Calculated shear modulus, elastic constant C13, elastic constant C11 and density for crystals of space group P-3m1 that contain carbon

Using MACE with MACE-MPA-0, the shear modulus, elastic constant C13, elastic constant C11 and density were calculated for 14 crystals of space group P-3m1 that contain carbon, and the results are collected in the table below.

```
crystal      shear modulus (GPa)  C13 (GPa)  C11 (GPa)  density (g/cm³)
Hf3C2N                     190.6      142.6     544.05            12.99
ZrHf5C2N4                  158.5      175.0     483.08            12.18
Ta2NbC3                    204.0      253.6     625.43            12.05
TaMoC2                     176.2      309.7     609.15            11.30
Hf2TiC2N                   181.7      123.8     498.00            10.65
Hf4Al2CO                    75.5      105.0     223.65            10.28
HfNb2CN2                   122.0      202.6     420.78             9.84
Ta3Nb3P4C2                  67.5      133.4     312.96             9.47
Ta3Nb3C2S4                  42.4      130.0     274.27             9.28
Ti3Ta3Al2C4                128.6      108.0     386.79             8.45
Rb4AuIrC4                   15.7        6.0      39.47             4.80
Rb4AuRhC4                   14.6        8.2      39.29             4.29
Ti4Al2CO                    90.4      106.0     250.25             4.23
Rb4CoAuC4                   14.6        5.3      31.18             4.11
```

As a rough trend, the density is higher for crystals whose elastic constant C11 is higher. Ti3Ta3Al2C4 and Hf4Al2CO go against this tendency. Ti3Ta3Al2C4 has the higher elastic constant C11 of the two (386.79 GPa against 223.65 GPa), but its density (8.45 g/cm³) is lower than that of Hf4Al2CO (10.28 g/cm³). Likewise, Ta2NbC3 does not follow the pattern when it is compared with Hf3C2N. With 625.43 GPa for Ta2NbC3 and 544.05 GPa for Hf3C2N, Ta2NbC3 has the higher elastic constant C11, but its density is lower (12.05 g/cm³ against 12.99 g/cm³). Among these crystals, the density is highest for Hf3C2N (12.99 g/cm³) and lowest for Rb4CoAuC4 (4.11 g/cm³).